Band gaps for a set of crystals that contain aluminium

The table lists the band gaps of 13 crystals that contain aluminium, calculated with HSE06 in PySCF 2.15.1. The geometries come from an earlier relaxation with another method, PBEsol. Only the mean atomic mass is taken from the formula. The calculations do not supply it.

\begin{tabular}{lrr}
\hline
crystal & band gap (eV) & mean atomic mass (u) \\
\hline
AlInSbAs (P3m1) & 0.47 & 84.62 \\
LaAlS3 (I-4m2) & 0.95 & 52.41 \\
AlIn3As4 (P-43m) & 0.90 & 83.89 \\
AlInP2 (P3m1) & 2.18 & 50.94 \\
Al4As3P (P-4m2) & 2.16 & 45.46 \\
AlInAsP (Pmm2) & 1.81 & 61.92 \\
Ga3AlAs4 (Amm2) & 1.35 & 66.98 \\
Al4Sb3As (I-42m) & 1.68 & 68.52 \\
LaAlTe3 (I-4m2) & 0.00 & 109.74 \\
AlIn3P4 (P3m1) & 1.83 & 61.92 \\
InAlN2 (Pmn2\_1) & 2.15 & 42.45 \\
AlSb (wurtzite) & 1.58 & 74.37 \\
LaAlSe3 (I-4m2) & 0.59 & 80.56 \\
\hline
\end{tabular}

Where the band gap is larger, the mean atomic mass tends to be lower. Compare Al4Sb3As and LaAlS3: Al4Sb3As has the larger band gap (1.68 eV, 0.95 eV), but the higher mean atomic mass (68.52 u, 52.41 u). Across LaAlS3 0.95 eV, LaAlSe3 0.59 eV, LaAlTe3 0.00 eV, where one element moves down its group, the band gap drops step by step.